Calculated density of states near the Fermi level and work function for films that contain tellurium

Here are 14 films that contain tellurium with their density of states near the Fermi level and work function. The values come from PBEsol calculations run in VASP 6.6.1. Structural relaxation was done separately, with PBE, before any of these values were calculated.

```
crystal            crystal structure                     film  DOS within 0.2 eV of the Fermi level (states/eV per atom)  work function (eV)
Pd3Te4S2(10-10)                    –   11 Å, S at the surface                                                      0.417                 5.3
Sc2Te2Se(11-20)                P-6m2                    6.5 Å                                                      0.374                 4.2
ScSb3Te2Se(11-20)                R3m                   10.4 Å                                                      0.306                 4.2
Ca2Pd3Te5(11-20)                   –  10 Å, Ca at the surface                                                      0.533                 4.0
PtTeSe(11-20)                   P3m1                    7.9 Å                                                      0.678                 5.0
InTe(001)                  rock salt                   15.7 Å                                                      0.488                 4.6
ZrTe(001)                       Pnma                    7.0 Å                                                      0.852                 3.9
CrNiTeSe(11-20)                    –   8 Å, Se at the surface                                                      0.739                 4.9
CoTe2(010)                      Pnnm                   15.7 Å                                                      0.569                 4.8
NiPdTe4(010)                    C2/m                    8.0 Å                                                      0.634                 4.8
Ni2Pd3Te5(11-20)                   –  10 Å, Ni at the surface                                                      0.610                 4.7
PdTe(11-20)                        –  10 Å, Pd at the surface                                                      0.592                 4.8
CrNiTe2(11-20)                     –   8 Å, Te at the surface                                                      0.768                 4.7
Pd3Te4Se2(10-10)                   –  11 Å, Se at the surface                                                      0.524                 5.3
```

Of all the crystals listed, ZrTe(001) has the highest density of states near the Fermi level and ScSb3Te2Se(11-20) the lowest density of states near the Fermi level: 0.852 states/eV per atom and 0.306 states/eV per atom, respectively. I don't see any clear relation between the density of states near the Fermi level and the work function in this table.

Ca2Pd3Te5(11-20) and Pd3Te4Se2(10-10) have nearly the same density of states near the Fermi level (0.533 states/eV per atom and 0.524 states/eV per atom), but clearly different values of work function: 4.0 eV and 5.3 eV. Split the table by whether the crystals contain nickel: the 4 that do average 0.688 states/eV per atom in density of states near the Fermi level, the others 0.533 states/eV per atom.